## Overview of the calculated maximum shift of a host atom, defect formation energy and maximum gap near the Fermi level of point defects in crystals that contain gallium

The table lists the calculated maximum shift of a host atom, defect formation energy and maximum gap near the Fermi level of 6 point defects in crystals that contain gallium. All values were obtained with HSE06 in the unnamed code.

| crystal | crystal structure | defect | max. shift of a host atom (Å) | defect formation energy (eV) | max. gap near the Fermi level (eV) |
|---|---|---|---|---|---|
| MgGaInTe4 | I-4 | Ga-on-In antisite, cell of 35 atoms | 0.2 | 0.081 | 2.2 |
| GaAlAs2 | I-42d | Ga-on-Al antisite, cell of 40 atoms | 0.0 | 0.320 | 2.0 |
| Ga2Se3 | I4_1md | Se vacancy (3-fold site), cell of 39 atoms | 1.1 | 1.192 | 2.4 |
| Ga4CdO7 | C2/c | O interstitial, cell of 25 atoms | 0.6 | 1.941 | 3.7 |
| Ga2SeS2 | I4_1md | S vacancy, cell of 39 atoms | 1.1 | 2.533 | 2.8 |
| ScZn3GaO6 | R3m | O vacancy (site 1 of 6), cell of 32 atoms | 0.1 | 4.394 | 3.0 |

In general, a larger maximum gap near the Fermi level is accompanied by a higher defect formation energy. This trend is not followed by the Ga-on-In antisite in MgGaInTe4 and the Ga-on-Al antisite in GaAlAs2. For the Ga-on-In antisite in MgGaInTe4, the maximum gap near the Fermi level is 2.2 eV and the defect formation energy is 0.081 eV, while for the Ga-on-Al antisite in GaAlAs2 they are 2.0 eV and 0.320 eV. Thus the maximum gap near the Fermi level of the Ga-on-In antisite in MgGaInTe4 is larger, but its defect formation energy is lower. The largest maximum gap near the Fermi level in the table is found for the O interstitial in Ga4CdO7, at 3.7 eV, and the smallest for the Ga-on-Al antisite in GaAlAs2, at 2.0 eV. Only neutral defects were considered, with energies referenced to the pure elements as the source and sink of atoms.